Band gap and electron affinity of films with (10-11) faces that contain oxygen

For 7 films with (10-11) faces that contain oxygen, the band gap and electron affinity shown below come from calculations with HSE06, run in VASP. Before these calculations, the crystal structures had been relaxed with PBEsol.

| crystal | crystal structure | film | band gap (eV) | electron affinity (eV) |
|---|---|---|---|---|
| Ag6TeO6(10-11) | R-3 | 10.0 Å | 1.18 | 5.118 |
| Si6SO11(10-11) | – | 14 Å, S at the surface | 2.38 | 4.861 |
| Si6SeO11(10-11) | – | 14 Å, Se at the surface | 2.51 | 4.313 |
| SiO2(10-11) | – | 14 Å, O at the surface | 3.93 | 4.174 |
| TiO2(10-11) | P3_221 | 3.9 Å | 4.27 | 4.254 |
| TiZnO3(10-11) | R-3 | 8.4 Å | 4.45 | 3.350 |
| Sc2O3(10-11) | R-3c | 8.8 Å | 5.03 | 1.567 |

By and large, the larger the band gap, the smaller the electron affinity. The tendency has exceptions, among them TiO2(10-11) and SiO2(10-11). Although the band gap of TiO2(10-11) is larger, at 4.27 eV against 3.93 eV, its electron affinity is larger: 4.254 eV against 4.174 eV. Ag6TeO6(10-11) tops the list for electron affinity with 5.118 eV, while Sc2O3(10-11) comes last with 1.567 eV.